For 13 crystals of two elements, we calculated the band gaps with HSE03, using VASP 6.6.1. The results are collected in the table that follows. These calculations start from structures that had already been relaxed, using r2SCAN rather than the method applied here. One column is different in kind: the mean atomic mass is simply worked out from the formula of each crystal.

<table>
<tr><th>crystal</th><th>structure</th><th>band gap (eV)</th><th>mean atomic mass (u)</th></tr>
<tr><td>ZnSe</td><td>zinc blende</td><td>2.2</td><td>72</td></tr>
<tr><td>Ta2S5</td><td>Cmmm</td><td>0.0</td><td>75</td></tr>
<tr><td>Na2S</td><td>antifluorite</td><td>3.3</td><td>26</td></tr>
<tr><td>TiO2</td><td>P4_2/nmc</td><td>3.7</td><td>27</td></tr>
<tr><td>NbSi2</td><td>I4/mmm</td><td>0.0</td><td>50</td></tr>
<tr><td>TaP</td><td>WC type</td><td>0.0</td><td>106</td></tr>
<tr><td>Si5Sn3</td><td>P-43m</td><td>0.9</td><td>62</td></tr>
<tr><td>GeO2</td><td>P6_222</td><td>4.9</td><td>35</td></tr>
<tr><td>Si13Sn</td><td>R3</td><td>1.0</td><td>35</td></tr>
<tr><td>IrTe2</td><td>Pa-3</td><td>0.0</td><td>149</td></tr>
<tr><td>ScCl3</td><td>ReO3 type</td><td>3.8</td><td>38</td></tr>
<tr><td>Si5Sn</td><td>P2_1/m</td><td>0.6</td><td>43</td></tr>
<tr><td>CdTe</td><td>rock salt</td><td>0.0</td><td>120</td></tr>
</table>

Crystals with a higher mean atomic mass tend to have a smaller band gap. One exception is ZnSe. Its mean atomic mass of 72 u is higher than the 43 u of Si5Sn, but its band gap, at 2.2 eV, is larger than that of Si5Sn, at 0.6 eV.